# Data brief: work function and surface energy of films with (001) faces

The table lists work function and surface energy for 9 films with (001) faces. All values were calculated with PBE in GPAW 26.7.0.

```
crystal        crystal structure    film  work function (eV)  surface energy (J/m²)
Ta4C5(001)                  I4/m   8.8 Å                 4.5                    1.5
TaNb2C3(001)                Immm   4.8 Å                 4.0                    3.1
Al3Ag(001)                  C2/m   9.9 Å                 4.1                    0.7
Rh(001)                      fcc   5.7 Å                 4.9                    2.3
OsSi(001)                  P2_13   4.8 Å                 5.0                    2.4
Al2Ga(001)                I4/mmm  11.7 Å                 4.3                    0.9
BaNi2As2(001)               C2/m   7.9 Å                 4.0                    0.6
IrTe2(001)                  Pa-3   6.5 Å                 4.6                    0.5
TiS2(001)                  Fd-3m   7.4 Å                 5.7                    0.4
```

No clear trend links the surface energy to the work function here. No crystal here exceeds TaNb2C3(001) in surface energy, at 3.1 J/m². None falls below TiS2(001), at 0.4 J/m².